## Point defects in crystals that contain tantalum compared by distance to the site's neighbours, density of states near the Fermi level and change in volume per atom

Below are 10 point defects in crystals that contain tantalum. The distance to the site's neighbours, density of states near the Fermi level and change in volume per atom shown for them are r2SCAN+D3(BJ) results from VASP 6.6.1.

| crystal | crystal structure | defect | mean distance to neighbours (Å) | DOS within 0.4 eV of the Fermi level (states/eV per atom) | change in volume (%) |
|---|---|---|---|---|---|
| Ta2W2TeSe7 | Cm | I-doped, cell of 24 atoms | 2.785 | 0.3 | 1.5 |
| TaMoTeS3 | P3m1 | Br-doped, cell of 24 atoms | 2.702 | 0.3 | 2.0 |
| TaWS4 | P-3m1 | 4.17% As | 2.600 | 0.3 | 0.5 |
| TaMoSe2S2 | P-6m2 | Cl-doped, cell of 24 atoms | 2.581 | 0.3 | 0.3 |
| TaWTe2Se2 | P3m1 | As-doped, cell of 24 atoms | 2.577 | 0.4 | -1.2 |
| TaMoS4 | P-6m2 | As-doped, cell of 24 atoms | 2.533 | 0.5 | 0.3 |
| Ta2WMoS8 | Pmm2 | 12.5% Cl | 2.509 | 0.2 | -0.3 |
| TaMoSe3S | P3m1 | 16.7% P | 2.442 | 0.4 | -1.2 |
| TaMoSe4 | P-3m1 | P-doped, cell of 36 atoms | 2.430 | 0.3 | -0.3 |
| Ta2CuS4 | P3m1 | C-doped, cell of 28 atoms | 1.922 | 0.4 | -0.9 |

Now compare the change in volume per atom with the distance to the site's neighbours. Crystals whose change in volume per atom is larger mostly have a larger distance to the site's neighbours too. This is a tendency, not a strict rule. Not every pair follows this. For P-doped TaMoSe4, the change in volume per atom is -0.3 %, above the -1.2 % of As-doped TaWTe2Se2. But the distance to the site's neighbours of P-doped TaMoSe4 is 2.430 Å, which is smaller than the 2.577 Å of As-doped TaWTe2Se2.